Listed are 12 crystals of space group P2 with their mean nearest-neighbour distance and maximum zone-centre phonon frequency without LO shift, as calculated with PET-OMat-S in UPET 0.3.1.

| crystal | mean nearest-neighbour distance (Å) | max. phonon at Γ, no LO shift (cm⁻¹) |
|---|---|---|
| HfTiV2O8 | 1.92 | 758 |
| WMoSi4 | 2.57 | 429 |
| HfTi2RuO8 | 1.96 | 773 |
| Na6WPbO8 | 2.14 | 731 |
| MgHgW2O8 | 1.94 | 830 |
| MgZnCr2O8 | 1.78 | 822 |
| TaNbMoSi6 | 2.56 | 412 |
| MgZnW2O8 | 1.92 | 853 |
| MgZnMo2O8 | 1.87 | 814 |
| Na6WGeO8 | 2.04 | 750 |
| Na6WSiO8 | 1.98 | 822 |
| MgCuW2O8 | 1.91 | 836 |

Mean nearest-neighbour distance and maximum zone-centre phonon frequency without LO shift tend to move in opposite directions, a larger mean nearest-neighbour distance mostly going with a lower maximum zone-centre phonon frequency without LO shift. MgZnW2O8 departs from this: its mean nearest-neighbour distance is larger than that of MgZnCr2O8 (1.92 Å against 1.78 Å), yet its maximum zone-centre phonon frequency without LO shift is higher (853 cm⁻¹ against 822 cm⁻¹).

Along MgZnCr2O8 1.78 Å, MgZnMo2O8 1.87 Å, MgZnW2O8 1.92 Å, with one element descending its group, the mean nearest-neighbour distance grows at every step. Among these crystals the mean nearest-neighbour distance is largest for WMoSi4 (2.57 Å) and smallest for MgZnCr2O8 (1.78 Å).